### Values of densities of states near the Fermi level for crystals of space group Pmm2

The following 12 crystals of space group Pmm2 are shown with densities of states near the Fermi level. The calculations used LAK and were run in VASP. Before these calculations, all crystal structures had been relaxed with r2SCAN. The mean atomic mass was not calculated with the other values. It is taken from the formula.

```
crystal	mean atomic mass (u)	DOS within 0.2 eV of the Fermi level (states/eV per atom)
TaNbAs2	105.9	0.158
ZrNbW2N4	76.0	0.225
In4CuAg3	105.8	0.307
TaNbMo2P4	73.7	0.343
HfAg5Sn2	119.4	0.376
TiTa2MoSi4	77.3	0.393
TiTa2WSi4	88.2	0.396
ZrTiW2Si4	77.4	0.403
Ni2Cu3AgSn2	81.7	0.410
NbAg5Sn2	108.7	0.495
WMoN2	77.0	0.514
TaNb3C2N2	64.0	0.538
```

The density of states near the Fermi level is highest for TaNb3C2N2 (0.538 states/eV per atom) and lowest for TaNbAs2 (0.158 states/eV per atom). In this table, the mean atomic mass does not clearly track the density of states near the Fermi level. For mean atomic mass, ZrNbW2N4 and WMoN2 are close, at 76.0 u and 77.0 u. For density of states near the Fermi level they are far apart, at 0.225 states/eV per atom and 0.514 states/eV per atom.